Band gap and volume per atom of crystals of space group Pmc2_1 that contain oxygen

Calculations with PBE in SIESTA gave the band gap and volume per atom of the 9 crystals of space group Pmc2_1 that contain oxygen listed here. The mean atomic mass followed from the formula and was not part of the calculated results. With PBE, calculated volumes usually came out slightly too large, and densities correspondingly slightly too low.

```
crystal,band gap (eV),mean atomic mass (u),volume per atom (Å³)
Mg2AgBiO4,0.000,54,14.02
TiVO4,0.000,27,16.16
Ca2AgBiO4,0.000,58,15.02
Cd2AgBiO4,0.860,76,16.87
WSnO5,1.578,55,16.60
TaNbO5,2.602,51,17.39
ZrTiO4,2.696,34,18.96
HfTiO4,2.709,48,18.76
ZrSiO4,4.366,31,17.53
```

Crystals with a larger volume per atom mostly had a larger band gap as well. ZrTiO4 was an exception when compared with ZrSiO4. Its volume per atom was larger, 18.96 Å³ against 17.53 Å³, and yet its band gap was smaller, 2.696 eV against 4.366 eV. The volume per atom of TaNbO5 (17.39 Å³) was close to that of ZrSiO4 (17.53 Å³). Their band gap, however, was clearly different, at 2.602 eV and 4.366 eV. Averaged over the 3 crystals that contain bismuth, the volume per atom was 15.30 Å³. For the remaining crystals the mean was 17.57 Å³. The calculated volume per atom was largest for ZrTiO4 (18.96 Å³) and smallest for Mg2AgBiO4 (14.02 Å³).